# Minimum direct gap and surface energy across films that contain arsenic

The table below lists the calculated minimum direct gap and surface energy of 8 films that contain arsenic. All values were obtained with r2SCAN in VASP.

```
crystal,crystal structure,film,minimum direct gap (eV),surface energy (J/m²)
AlGaAsP(11-20),P3m1,7.9 Å,2.0,0.76
Ga3As2P(010),Imm2,11.8 Å,1.7,0.72
Al2GaSb2As(100),Imm2,10.7 Å,1.3,0.64
GaIn2SbAs2(100),Imm2,6.5 Å,1.0,0.59
MgSnAs2(110),I-42d,6.5 Å,0.8,0.69
Al2Ga3Sb4As(100),Imm2,6.4 Å,0.5,0.65
Al3BiSbAs(11-20),P3m1,6.4 Å,0.4,0.60
GaIn2Sb2As(010),Imm2,13.3 Å,0.3,0.48
```

There is a general tendency for the minimum direct gap to be larger where the surface energy is higher. The trend fails for MgSnAs2(110) against Al2GaSb2As(100): MgSnAs2(110) leads in surface energy (0.69 J/m² against 0.64 J/m²), but its minimum direct gap is smaller (0.8 eV against 1.3 eV). Similar surface energies of 0.64 J/m² and 0.65 J/m² conceal a clear difference in minimum direct gap between Al2GaSb2As(100) and Al2Ga3Sb4As(100): 1.3 eV compared with 0.5 eV.